Calculations with PBEsol in GPAW with local orbitals gave the density of states near the Fermi level and work function of 12 films with (11-20) faces, which are collected in the table below.

```json
[
  {"crystal": "Ti2C(11-20)", "crystal structure": "R-3m", "film": "7.6 Å", "DOS within 0.2 eV of the Fermi level (states/eV per atom)": 1.02, "work function (eV)": 3.19},
  {"crystal": "RuRe(11-20)", "crystal structure": "R-3m", "film": "6.8 Å", "DOS within 0.2 eV of the Fermi level (states/eV per atom)": 0.99, "work function (eV)": 4.60},
  {"crystal": "NbVN2(11-20)", "crystal structure": "P-6m2", "film": "4.3 Å", "DOS within 0.2 eV of the Fermi level (states/eV per atom)": 0.86, "work function (eV)": 3.96},
  {"crystal": "MoC(11-20)", "crystal structure": "WC type", "film": "4.3 Å", "DOS within 0.2 eV of the Fermi level (states/eV per atom)": 0.63, "work function (eV)": 4.32},
  {"crystal": "CuPt(11-20)", "crystal structure": "R-3m", "film": "6.8 Å", "DOS within 0.2 eV of the Fermi level (states/eV per atom)": 0.61, "work function (eV)": 4.74},
  {"crystal": "Sn2Sb3(11-20)", "crystal structure": "–", "film": "11 Å, Sn at the surface", "DOS within 0.2 eV of the Fermi level (states/eV per atom)": 0.57, "work function (eV)": 4.04},
  {"crystal": "AuSnBi(11-20)", "crystal structure": "P3m1", "film": "6.3 Å", "DOS within 0.2 eV of the Fermi level (states/eV per atom)": 0.51, "work function (eV)": 4.23},
  {"crystal": "SrCaSi4(11-20)", "crystal structure": "–", "film": "8 Å, Sr at the surface", "DOS within 0.2 eV of the Fermi level (states/eV per atom)": 0.34, "work function (eV)": 3.38},
  {"crystal": "CaMgSi4(11-20)", "crystal structure": "–", "film": "8 Å, Mg at the surface", "DOS within 0.2 eV of the Fermi level (states/eV per atom)": 0.29, "work function (eV)": 4.66},
  {"crystal": "LiSn2As2(11-20)", "crystal structure": "R-3m", "film": "4.0 Å", "DOS within 0.2 eV of the Fermi level (states/eV per atom)": 0.27, "work function (eV)": 4.01},
  {"crystal": "Al2PN(11-20)", "crystal structure": "R-3m", "film": "9.4 Å", "DOS within 0.2 eV of the Fermi level (states/eV per atom)": 0.13, "work function (eV)": 4.57},
  {"crystal": "Si3GeC2(11-20)", "crystal structure": "P3m1", "film": "9.8 Å", "DOS within 0.2 eV of the Fermi level (states/eV per atom)": 0.07, "work function (eV)": 4.46}
]
```

Knowing the density of states near the Fermi level of a crystal in this table gave little indication of its work function. Averaged over the 3 crystals that contain silicon, the density of states near the Fermi level was 0.23 states/eV per atom, and over the remaining ones 0.62 states/eV per atom.